### Computed effective electron mass, minimum direct gap and effective hole mass across crystals of four elements

This section collects effective electron mass, minimum direct gap and effective hole mass for 16 crystals of four elements. The values are results of TASK calculations carried out with GPAW. These calculations start from structures that had previously been relaxed with r2SCAN. Unlike the other columns, the mean atomic mass is taken from the formula and not from the calculations.

| crystal | structure | mean atomic mass (u) | electron mass (mₑ) | minimum direct gap (eV) | hole mass (mₑ) |
|---|---|---|---|---|---|
| Ca2H3NO6 | P-62m | 16 | 2.6 | 4.4 | 4.308 |
| ScNbSi2O8 | I-4m2 | 27 | 2.4 | 3.9 | 2.647 |
| HfSi2PbO8 | Imm2 | 47 | 0.3 | 2.5 | 1.634 |
| TiGeSn2O8 | Cmm2 | 40 | 1.2 | 3.0 | 1.432 |
| GaAuSiSe4 | I-4 | 87 | 0.2 | 2.2 | 1.426 |
| Ba2ZrTiO6 | Fm-3m | 51 | 0.7 | 3.2 | 1.353 |
| Ba2HfTiO6 | Fm-3m | 60 | 0.8 | 3.3 | 1.178 |
| Ba2TiPbO6 | Fm-3m | 63 | 0.4 | 2.3 | 1.167 |
| Mg2InAgS4 | I-42m | 50 | 0.3 | 3.2 | 0.794 |
| MgAg2SnS4 | I-42m | 61 | 0.3 | 1.7 | 0.636 |
| HfTiPt2S8 | C2/m | 73 | 0.5 | 1.1 | 0.631 |
| GaCuSiSe4 | I-4 | 68 | 0.3 | 2.4 | 0.581 |
| MgWPb2O6 | Fm-3m | 72 | 1.1 | 3.5 | 0.532 |
| MgAg2SnSe4 | I-42m | 84 | 0.2 | 1.1 | 0.410 |
| Cs2AgBiBr6 | Fm-3m | 106 | 0.3 | 3.3 | 0.395 |
| Sc2GeTe2Se2 | I-4m2 | 82 | 0.5 | 1.3 | 0.188 |

The effective hole mass and the mean atomic mass tend to move in opposite directions: a larger effective hole mass usually comes with a lower mean atomic mass. An exception is found in GaAuSiSe4 and MgAg2SnS4. The effective hole mass is 1.426 mₑ for GaAuSiSe4 and 0.636 mₑ for MgAg2SnS4, so GaAuSiSe4 has the larger effective hole mass, while its mean atomic mass, 87 u, is higher than that of MgAg2SnS4, 61 u. Calculations of this kind do not show whether all of these crystals can be made, and some of them exist only on paper.